### Maximum shift of a host atom, gap between filled and empty levels and defect formation energy for oxygen vacancies in crystals that contain oxygen

We calculated the maximum shift of a host atom, gap between filled and empty levels and defect formation energy of 12 oxygen vacancies in crystals that contain oxygen with r2SCAN, using VASP, and the results are listed below.

| crystal | crystal structure | defect | max. shift of a host atom (Å) | gap between filled and empty levels (eV) | defect formation energy (eV) |
|---|---|---|---|---|---|
| SiGeO4 | Pc | O vacancy (site 4 of 4), cell of 23 atoms | 0.52 | 4.846 | 3.231 |
| SnSiO4 | P2_1 | O vacancy (site 2 of 4), cell of 23 atoms | 0.58 | 3.426 | 3.764 |
| Si3SnO8 | C2 | O vacancy (site 3 of 4), cell of 23 atoms | 0.44 | 4.474 | 3.825 |
| Ge4PbO9 | C2 | O vacancy (site 2 of 5), cell of 27 atoms | 0.39 | 2.765 | 3.928 |
| YInO3 | R32 | O vacancy (site 2 of 2), cell of 29 atoms | 0.20 | 1.670 | 4.766 |
| AlGaIn2O6 | P-6m2 | O vacancy (next to 1 Ga and 3 In), cell of 29 atoms | 0.16 | 0.858 | 4.917 |
| SiGe3O8 | Immm | O vacancy (site 1 of 3), cell of 35 atoms | 0.16 | 2.417 | 5.162 |
| MgZnO2 | P4/mmm | O vacancy (next to 2 Mg and 4 Zn), cell of 31 atoms | 0.15 | 2.311 | 5.329 |
| KNbO3 | Amm2 | O vacancy (5-fold site), cell of 29 atoms | 0.16 | 0.000 | 6.161 |
| LaScSi2O7 | C2 | O vacancy (site 2 of 4), cell of 32 atoms | 0.26 | 4.159 | 6.372 |
| Mg5ZnO6 | P31m | O vacancy (site 2 of 3), cell of 35 atoms | 0.02 | 2.274 | 6.823 |
| Al2O3 | C2/m | O vacancy (site 3 of 3), cell of 29 atoms | 0.20 | 3.901 | 7.186 |

The gap between filled and empty levels ranges from 0.000 eV for the O vacancy in KNbO3 up to 4.846 eV for the O vacancy in SiGeO4. Crystals with a larger maximum shift of a host atom tend to have a larger gap between filled and empty levels as well, though not in every case. The tendency does not hold for the O vacancy in KNbO3 and the O vacancy in Mg5ZnO6. The maximum shift of a host atom of the O vacancy in KNbO3 is 0.16 Å and that of the O vacancy in Mg5ZnO6 is 0.02 Å, but the gap between filled and empty levels of the O vacancy in KNbO3 (0.000 eV) is smaller than that of the O vacancy in Mg5ZnO6 (2.274 eV). Averaged over the 5 crystals that contain silicon, the gap between filled and empty levels is 3.864 eV, compared with 1.968 eV for the rest. We consider neutral defects only, with energies for atoms exchanged with the pure elements.